### Crystals of space group P31m: band gap on the k-point mesh, maximum atomic spin moment and lattice parameter a

The band gap on the k-point mesh, maximum atomic spin moment and lattice parameter a given here for 9 crystals of space group P31m are calculated values (PBE+U, VASP 6.6.1). Zero stands for any gap under 0.1 eV.

```
crystal      gap on the k-point mesh (eV)  max. spin moment of an atom (μB)   a (Å)
V2Mn3In3O14                           0.0                              4.10   9.520
Rb3Cr5O9                              1.1                              3.11   9.025
Cs3Cr5O9                              1.1                              3.11   9.145
V3Mn2Tl3O14                           1.2                              1.90   8.711
V3In3Ni2O14                           0.3                              1.77   8.349
Ba5NiSn3O12                           1.9                              1.71  10.599
Sr5NiSn3O12                           2.0                              1.69  10.196
Na3V5O14                              2.4                              0.00   8.767
Rb3V3B2O12                            1.8                              0.00   8.254
```

Of the crystals in the table, Na3V5O14 has the largest band gap on the k-point mesh (2.4 eV) and V2Mn3In3O14 the smallest band gap on the k-point mesh (0.0 eV). In general, the maximum atomic spin moment is smaller where the band gap on the k-point mesh is larger. Although the band gap on the k-point mesh of Rb3Cr5O9 (1.1 eV) is larger than that of V3In3Ni2O14 (0.3 eV), the maximum atomic spin moment of Rb3Cr5O9 (3.11 μB) is larger than that of V3In3Ni2O14 (1.77 μB).